Calculations with PBE+D4, performed in CP2K 2026.2, provide the band gap and effective hole mass of 8 crystals of three elements, which are shown in the table. All structures had first been relaxed using PBE+D3(BJ), and these calculations start from the relaxed geometries. The mean atomic mass needs no calculation, since it is determined by the formula of each crystal.

| crystal | band gap (eV) | hole mass (mₑ) | mean atomic mass (u) |
|---|---|---|---|
| Al2PN (P-6m2) | 0.4 | 1.194 | 24.7 |
| MgZnBr4 (P2/m) | 3.3 | 1.123 | 68.2 |
| AlB5N6 (R32) | 3.7 | 0.980 | 13.8 |
| Si2AsP (Cm) | 0.7 | 0.459 | 40.5 |
| B4PN3 (Pmm2) | 0.5 | 0.449 | 14.5 |
| In3Se2S (Cm) | 0.4 | 0.145 | 89.1 |
| Ga4TeSe3 (P3m1) | 0.4 | 0.138 | 80.4 |
| GaIn3Se4 (Cm) | 0.3 | 0.117 | 91.3 |

In general, the mean atomic mass is lower where the effective hole mass is larger, with some exceptions. Not every pair follows this rule. With 1.123 mₑ against 0.449 mₑ, MgZnBr4 has a larger effective hole mass than B4PN3, but its mean atomic mass is higher: 68.2 u compared with 14.5 u. If the table is divided into the 3 crystals that contain selenium and the others, the mean effective hole mass of the two groups is 0.133 mₑ and 0.841 mₑ respectively. In this set, Al2PN stands at the top in effective hole mass, with 1.194 mₑ, and GaIn3Se4 at the bottom, with 0.117 mₑ.